Listed below are 11 crystals of two elements with their Fermi velocities. The values were calculated in Quantum ESPRESSO at the optB88-vdW level. The geometries used here came from an earlier relaxation with PBEsol. The mean atomic mass was taken from the formula and was not calculated.

\begin{tabular}{lrrr}
\hline
crystal & structure & mean atomic mass (u) & mean Fermi velocity (×10⁵ m/s) \\
\hline
TiSi & Cmmm & 38 & 4.491 \\
HfSi2 & fluorite & 78 & 4.390 \\
ZrAg & CsCl type & 100 & 3.034 \\
NbRe & Cmme & 140 & 5.203 \\
ZrAg & P4/nmm & 100 & 5.028 \\
NbMo & Cmme & 94 & 6.685 \\
AuPd & WC type & 152 & 5.582 \\
RuMo & WC type & 99 & 5.223 \\
TaSn & P6\_3/mmc & 150 & 2.974 \\
NbW & Cmme & 138 & 6.606 \\
HfSi2 & P6/mmm & 78 & 7.519 \\
\hline
\end{tabular}

Of the crystals in the table, HfSi2 (P6/mmm) had the highest Fermi velocity, at 7.519 ×10⁵ m/s, and TaSn the lowest, at 2.974 ×10⁵ m/s. Sorting the crystals by Fermi velocity did not bring the mean atomic masses into any clear order.